For 7 crystals of space group P3m1 I calculated the volume per atom, minimum direct gap and density with r2SCAN+D3(BJ), running the calculations in VASP. The results are in the table that follows. Unlike the other columns, the mean atomic mass follows from the formula alone.

| crystal | volume per atom (Å³) | minimum direct gap (eV) | mean atomic mass (u) | density (g/cm³) |
|---|---|---|---|---|
| Al2InBP4 | 19.3 | 0.24 | 37.9 | 3.27 |
| Al2GaInP4 | 21.4 | 1.57 | 45.3 | 3.52 |
| In4TeSeS2 | 29.4 | 0.61 | 91.2 | 5.16 |
| In4Te2SeS | 31.7 | 0.43 | 103.2 | 5.40 |
| W2Mo2SeS7 | 18.2 | 1.22 | 71.9 | 6.55 |
| PtSnSe2S2 | 22.6 | 1.41 | 89.3 | 6.57 |
| BiTeI | 38.6 | 1.53 | 154.5 | 6.65 |

- The largest volume per atom in the table belongs to BiTeI, at 38.6 Å³, and the smallest to W2Mo2SeS7, at 18.2 Å³.
- As a tendency, the mean atomic mass and the volume per atom rise together in this table.
- Compare W2Mo2SeS7 with Al2InBP4. Although W2Mo2SeS7 has the higher mean atomic mass, 71.9 u against 37.9 u, its volume per atom of 18.2 Å³ is smaller than that of Al2InBP4, 19.3 Å³.